Crystals that contain magnesium: band gaps

The table lists band gaps for 20 crystals that contain magnesium, calculated with G0W0@r2SCAN in VASP 6.6.1. All crystal structures had first been relaxed with r2SCAN. Mean atomic mass comes from the formula, not from the calculations.

| crystal | mean atomic mass (u) | band gap (eV) |
|---|---|---|
| MgAl2O4 (spinel) | 20 | 8.45 |
| MgO (rock salt) | 20 | 7.64 |
| MgS (P4_2/mnm) | 28 | 5.40 |
| MgO (CsCl type) | 20 | 4.90 |
| MgV2O6 (C2/m) | 25 | 4.73 |
| MgSe (P4_2/mnm) | 52 | 4.47 |
| MgTaVO6 (Cm) | 39 | 4.37 |
| CaMg3Se4 (Cm) | 54 | 4.28 |
| MgBe3Se4 (P-43m) | 46 | 4.15 |
| Mg2AlAgS4 (I-42m) | 39 | 3.97 |
| MgGaInO4 (R3m) | 39 | 3.91 |
| MgZn2O3 (P3m1) | 34 | 3.09 |
| MgCdSeS (Pmm2) | 62 | 3.04 |
| MgCd3S4 (I-42m) | 61 | 2.98 |
| MgZn3Se4 (P3m1) | 67 | 2.86 |
| MgCd2Se3 (P3m1) | 81 | 2.06 |
| Mg2TeSe (P4/mmm) | 64 | 1.92 |
| Na2Mg2SbP (P4mm) | 41 | 1.87 |
| Mg2Cd2TeS3 (R3m) | 62 | 1.45 |
| MgSn2PbTe4 (Imma) | 122 | 0.40 |

The largest band gap belongs to MgAl2O4 (8.45 eV), the smallest to MgSn2PbTe4 (0.40 eV). Crystals with a higher mean atomic mass mostly have a smaller band gap.

Compare MgSe with MgZn2O3. With 52 u, MgSe has the higher mean atomic mass (against 34 u), yet its band gap of 4.47 eV is larger than the 3.09 eV of MgZn2O3. Averaged over the 3 crystals that contain tellurium, the band gap is 1.26 eV. Over the remaining crystals it is 4.25 eV.